## Effective hole mass and effective electron mass for a set of crystals that contain nitrogen

We calculated the effective hole mass and effective electron mass of 14 crystals that contain nitrogen. The method was PBE+D3, and the program was CP2K 2026.2. The crystal structures were relaxed beforehand with PBE. The mean atomic mass is not a calculated result. It follows from the formula. Not every crystal here may be possible to make. Calculations of this kind cannot tell, and some are known only on paper.

```
crystal     structure  mean atomic mass (u)  hole mass (mₑ)  electron mass (mₑ)
BaZnNF         P4/nmm                 58.93           0.841               0.307
Al6GaAs6N        Imm2                 49.65           0.211               0.110
AlGa4In3N8         Pm                 47.65           0.225               0.090
Zn2GeSnN4          Pc                 47.27           0.306               0.105
Al2GaIn3N6         Cm                 46.02           0.339               0.126
InAlN2           P3m1                 42.45           0.503               0.125
Al2Ga3InN6         Cm                 38.50           0.544               0.182
AlGa5N6            Cm                 38.30           0.447               0.184
Si3Ge3N8         Imm2                 29.59           0.778               0.365
Al4GaBN6           Cm                 22.71           0.789               0.345
B4P3N            Pmm2                 18.77           0.299               0.384
Li16Sb2N8O        R-3                 17.87           0.853               0.440
Al2B3PN4         Imm2                 17.34           0.424               0.517
B2PN            P-4m2                 16.65           0.284               0.298
```

Crystals with a larger effective electron mass mostly have a lower mean atomic mass. There are exceptions. Compare BaZnNF and InAlN2: effective electron mass 0.307 mₑ and 0.125 mₑ, mean atomic mass 58.93 u and 42.45 u. Here the crystal with the larger effective electron mass has the higher mean atomic mass, against the trend.

Compare Si3Ge3N8 with B2PN as well. Their effective electron masses are 0.365 mₑ and 0.298 mₑ, so the effective electron mass of Si3Ge3N8 is larger. Their mean atomic masses are 29.59 u and 16.65 u. The mean atomic mass of Si3Ge3N8 is thus higher, which again goes against the trend. Al2B3PN4 has the largest effective electron mass in the table, 0.517 mₑ. AlGa4In3N8 has the smallest, 0.090 mₑ.